**Formation energy and mean nearest-neighbour distance in crystals of four elements**

The formation energy and mean nearest-neighbour distance of 13 crystals of four elements were calculated with PBEsol, using VASP, and are collected in the table. The column for mean atomic mass is derived from the formula and does not depend on the calculations.

```
crystal	structure	formation energy (eV/atom)	mean atomic mass (u)	mean nearest-neighbour distance (Å)
In4Sb2AsP	P222	-0.092	101.09	2.665
ZrTa2MoC2	P3m1	-0.511	95.52	2.176
Cd2Hg2SeO3	P4/mmm	-0.441	94.12	2.282
MnCo3Ni2Pt2	C2/m	-0.057	92.41	2.543
NiCu4AgSn2	Pm	-0.024	82.27	2.614
HfCoNiSi2	P4_2/mmc	-0.817	70.46	2.356
Ga4InSbP4	R3m	-0.248	63.94	2.399
Ba2MnCdO4	P4/mmm	-1.995	63.25	2.219
LaCuSO	P4/nmm	-2.136	62.63	2.360
Hf4Cu3SnO12	Im-3	-2.421	60.76	2.032
Ba2FeSnO6	Pmmm	-2.133	54.52	2.116
Ba2SbPO6	Fm-3m	-2.232	52.34	2.032
KAg2BN2	I4/mmm	0.076	48.94	1.959
```

The data show a tendency for the mean nearest-neighbour distance to be larger in crystals whose mean atomic mass is higher. ZrTa2MoC2 and Ga4InSbP4 depart from this tendency. ZrTa2MoC2 has the higher mean atomic mass (95.52 u against 63.94 u), yet its mean nearest-neighbour distance (2.176 Å) is smaller than that of Ga4InSbP4 (2.399 Å). The mean nearest-neighbour distance ranges from 1.959 Å for KAg2BN2 to 2.665 Å for In4Sb2AsP.